## Calculated values: maximum zone-centre phonon frequency without LO shift, formation energy and density of crystals of three elements

The table lists maximum zone-centre phonon frequency without LO shift, formation energy and density for 11 crystals of three elements. All values were calculated with PET-OMat-S in UPET.

```
crystal                max. phonon at Γ, no LO shift (cm⁻¹)  formation energy (eV/atom)  density (g/cm³)
InCuSn (I4mm)                                        114.78                      0.0828            7.707
FeCoPd2 (Pmmm)                                       226.85                     −0.0080           10.032
In2CuRh (P4/mmm)                                     159.81                     −0.1361            9.615
Ge2TeSe (Cm)                                         185.05                     −0.1532            5.564
Ta3Nb3Sb2 (Pmm2)                                     223.91                     −0.1721           11.763
Rb5Cd2As3 (I4/mmm)                                   136.58                     −0.1744            4.183
InNiSn (half-Heusler)                                164.15                     −0.1951            8.021
Ta2Ni5Pd5 (Pmmm)                                     226.98                     −0.2782           11.930
AlMoN2 (P6_3/mmc)                                    679.89                     −0.5543            6.621
Zr3Nb3C4 (P3m1)                                      600.82                     −0.5545            6.757
Ti5TaC4 (P3m1)                                       665.73                     −0.6894            6.200
```

In general, the higher the maximum zone-centre phonon frequency without LO shift, the lower the formation energy. An exception is FeCoPd2. It has a higher maximum zone-centre phonon frequency without LO shift than Rb5Cd2As3 (226.85 cm⁻¹ and 136.58 cm⁻¹), yet a higher formation energy (−0.0080 eV/atom and −0.1744 eV/atom). The mean maximum zone-centre phonon frequency without LO shift is 146.25 cm⁻¹ for the 3 crystals that contain indium and 368.23 cm⁻¹ for the rest.